Crystals that contain oxygen: maximum zone-centre phonon frequency without LO shift and density

The table lists the maximum zone-centre phonon frequency without LO shift and density of 11 crystals that contain oxygen, calculated with CHGNet 0.3.0+D3(BJ) in the chgnet package. Unlike the other columns, the mean atomic mass comes from the formula alone.

```
crystal           mean atomic mass (u)  max. phonon at Γ, no LO shift (cm⁻¹)  density (g/cm³)
La4PtO8 (Cmmm)                    67.6                                   645              7.9
Ba2SnO4 (I4/mmm)                  65.3                                   534              6.5
HfSnO4 (Cmmm)                     60.2                                   709              8.0
Sb2O3 (Fd-3m)                     58.3                                   661              6.0
Ca3SnO (Pm-3m)                    51.0                                   190              3.8
Li2TaSbO6 (R3)                    41.3                                   680              6.2
ZrMoO5 (Pm)                       38.2                                   854              4.6
Nb2O5 (P2_1/m)                    38.0                                   916              5.0
Ca2ScNbO6 (I4/m)                  31.4                                   853              4.2
Ca2ScAsO6 (I4/m)                  29.6                                   828              4.3
ScHO2 (Cmc2_1)                    19.5                                  2967              3.1
```

ScHO2 has the highest maximum zone-centre phonon frequency without LO shift (2967 cm⁻¹), while Ca3SnO has the lowest maximum zone-centre phonon frequency without LO shift (190 cm⁻¹). Where the mean atomic mass is higher, the maximum zone-centre phonon frequency without LO shift is mostly lower. Compare La4PtO8 with Ca3SnO: the mean atomic mass is 67.6 u against 51.0 u, so higher for La4PtO8, while the maximum zone-centre phonon frequency without LO shift of La4PtO8 is higher, 645 cm⁻¹ against 190 cm⁻¹. Of the entries, 3 contain scandium. Their mean maximum zone-centre phonon frequency without LO shift is 1549 cm⁻¹, compared with 649 cm⁻¹ for the others.